Minimum direct gap and mean nearest-neighbour distance of crystals of space group P-3m1

6 crystals of space group P-3m1 listed. Their minimum direct gap and mean nearest-neighbour distance were calculated with WC, run in ABINIT 10.8.3. The mean atomic mass column comes from the formula, not from the calculations.

```
crystal,minimum direct gap (eV),mean atomic mass (u),mean nearest-neighbour distance (Å)
Ba2MgO3,2.291,57.8,2.5173
MgZn2O3,1.953,33.8,2.1173
MgBe2N2,5.031,14.1,1.8518
MgBe2P2,2.704,20.9,2.2916
Ca2MgO3,4.415,25.4,2.2770
MgBe2As2,2.418,38.4,2.3819
```

Crystals with a larger mean nearest-neighbour distance mostly have a higher mean atomic mass too. Not without exceptions. Not all pairs follow. For MgBe2P2, mean nearest-neighbour distance is 2.2916 Å and mean atomic mass is 20.9 u. For MgZn2O3, mean nearest-neighbour distance is 2.1173 Å and mean atomic mass is 33.8 u. So the larger mean nearest-neighbour distance comes with the lower mean atomic mass here.